**Effective electron mass, band gap and effective hole mass for a set of crystals of three elements**

Below are effective electron mass, band gap and effective hole mass for 6 crystals of three elements, as obtained from calculations with PBE+U in Quantum ESPRESSO. The geometries were taken from a previous relaxation with PBE.

\begin{tabular}{lrrrr}
\hline
crystal & structure & electron mass (mₑ) & band gap (eV) & hole mass (mₑ) \\
\hline
HfSiO4 & Cmmm & 0.5 & 1.94 & 1.7 \\
TiSiO4 & Cmmm & 0.9 & 1.35 & 1.8 \\
SnSiO4 & Cmmm & 0.3 & 1.82 & 1.4 \\
MnCdS2 & Cm & 0.2 & 1.66 & 0.5 \\
Zn2SiO4 & I4/mmm & 0.3 & 1.46 & 1.5 \\
SiGeO4 & Cmmm & 0.3 & 2.74 & 1.3 \\
\hline
\end{tabular}

The largest effective hole mass in the table belongs to TiSiO4 (1.8 mₑ), the smallest to MnCdS2 (0.5 mₑ). Crystals with a larger effective electron mass tend to have a larger effective hole mass as well.